### A comparison of density, shear modulus and longitudinal speed of sound across crystals of space group Imm2 that contain carbon

This section turns to 6 crystals of space group Imm2 that contain carbon, whose density, shear modulus and longitudinal speed of sound were computed with PBEsol as implemented in the unnamed code and are listed in the table that follows.

<table>
<tr><th>crystal</th><th>density (g/cm³)</th><th>shear modulus (GPa)</th><th>longitudinal speed of sound (km/s)</th></tr>
<tr><td>TiTaVC3</td><td>8.823</td><td>218.4</td><td>8.2</td></tr>
<tr><td>TiTaSiC3</td><td>8.250</td><td>175.6</td><td>7.9</td></tr>
<tr><td>HfTaNbC3</td><td>11.918</td><td>221.1</td><td>7.1</td></tr>
<tr><td>HfTaVC3</td><td>11.572</td><td>209.2</td><td>7.0</td></tr>
<tr><td>Na5LiC6</td><td>1.622</td><td>12.0</td><td>5.4</td></tr>
<tr><td>Ge3Sn2C</td><td>5.907</td><td>39.7</td><td>4.5</td></tr>
</table>

Of all the crystals listed, HfTaNbC3 shows the highest shear modulus (221.1 GPa), while the lowest shear modulus belongs to Na5LiC6 (12.0 GPa). On the whole, crystals with a higher density also tend to have a higher shear modulus, although the tendency is not without exceptions. The comparison between HfTaVC3 and TiTaVC3 does not fit this picture. The density of HfTaVC3 is 11.572 g/cm³, higher than the 8.823 g/cm³ of TiTaVC3, but the shear modulus of HfTaVC3 is lower, at 209.2 GPa compared with 218.4 GPa.